**Calculated mean nearest-neighbour distance and formation energy for crystals that contain rhenium**

Here are calculated mean nearest-neighbour distance and formation energy for 6 crystals that contain rhenium. The calculations were done with LDA in VASP. The mean atomic mass is not a calculated result. It follows from the formula.

| crystal | structure | mean nearest-neighbour distance (Å) | mean atomic mass (u) | formation energy (eV/atom) |
|---|---|---|---|---|
| ReTeSe | R3m | 2.5669 | 130.93 | 0.0539 |
| AlRe3 | Fm-3m | 2.6406 | 146.40 | 0.0078 |
| VAlRe2 | F-43m | 2.6163 | 112.59 | -0.1198 |
| ReMoSe2S2 | P-6m2 | 2.4400 | 84.04 | -0.5740 |
| ReO3 | ReO3 type | 1.8753 | 58.55 | -1.9438 |
| Re3MoO12 | Cmmm | 1.8679 | 52.91 | -2.0343 |

Formation energy ranges from -2.0343 eV/atom for Re3MoO12 up to 0.0539 eV/atom for ReTeSe. Sorting by mean atomic mass puts the crystals roughly, but not exactly, in order of rising formation energy. One exception is AlRe3: its mean atomic mass is higher than that of ReTeSe (146.40 u against 130.93 u), yet its formation energy is lower (0.0078 eV/atom against 0.0539 eV/atom).